We calculated the minimum direct gaps of 9 crystals that contain oxygen with revTPSS. The calculations were run in VASP, and the results are collected in the table below. The crystal structures were relaxed beforehand with LDA, a different method from the one used for the values here. The mean atomic mass listed here follows from the formula alone and is not an output of the calculations.

| crystal | structure | mean atomic mass (u) | minimum direct gap (eV) |
|---|---|---|---|
| Si3GeO8 | P3m1 | 23.74 | 5.194 |
| HfSi3O8 | P3m1 | 32.56 | 4.944 |
| La2Si3O9 | P6_3/m | 36.15 | 4.838 |
| Ba2SnO4 | I4/mmm | 65.34 | 3.631 |
| Lu2AlGaO6 | P-6m2 | 54.26 | 3.311 |
| Li2NbBiO6 | R-3 | 41.18 | 2.041 |
| CaPt3PbO8 | R3m | 73.89 | 0.834 |
| BaCaPt3O8 | R3m | 68.51 | 0.816 |
| LiLaSb2O7 | I-4m2 | 45.58 | 0.655 |

- The mean atomic mass and the minimum direct gap tend to run in opposite directions here. Where the mean atomic mass is higher, the minimum direct gap is mostly smaller.
- Ba2SnO4 and Li2NbBiO6 show an exception. The mean atomic mass is higher for Ba2SnO4 (65.34 u, against 41.18 u for Li2NbBiO6), yet the minimum direct gap of Ba2SnO4 is larger: 3.631 eV against 2.041 eV.
- The 3 crystals that contain silicon have a mean minimum direct gap of 4.992 eV. For the others the mean is 1.881 eV.